VASP calculations with LDA gave the ionisation energy and band gap of the 7 films that contain scandium set out in the table. These runs used structures relaxed previously with PBE.

```
crystal            crystal structure                    film  ionisation energy (eV)  band gap (eV)
ScAlN2(11-20)                   P3m1                  10.0 Å                    4.59            2.2
Sc4InN5(001)                    I4/m                   4.5 Å                    4.27            1.4
ScInCdO4(11-20)                  R3m                   8.7 Å                    5.85            1.4
ScTlS2(11-20)               P6_3/mmc                   9.5 Å                    4.53            1.3
YScAlInN4(010)                    Cm                   8.8 Å                    4.49            1.3
YSc3In3Bi2N9(010)                  –  7 Å, Bi at the surface                    4.04            0.6
Sc2AlN3(001)                    Immm                  18.5 Å                    3.71            0.6
```

Ionisation energy runs from 3.71 eV for Sc2AlN3(001) up to 5.85 eV for ScInCdO4(11-20). Where the ionisation energy is higher, the band gap is mostly larger as well, though not in every case.

It does not hold for ScTlS2(11-20) against Sc4InN5(001): ionisation energy 4.53 eV against 4.27 eV, but band gap 1.3 eV against 1.4 eV, so the band gap of ScTlS2(11-20) is smaller. Ionisation energy hardly separates ScAlN2(11-20) from ScTlS2(11-20) (4.59 eV and 4.53 eV), whereas band gap does so clearly (2.2 eV and 1.3 eV).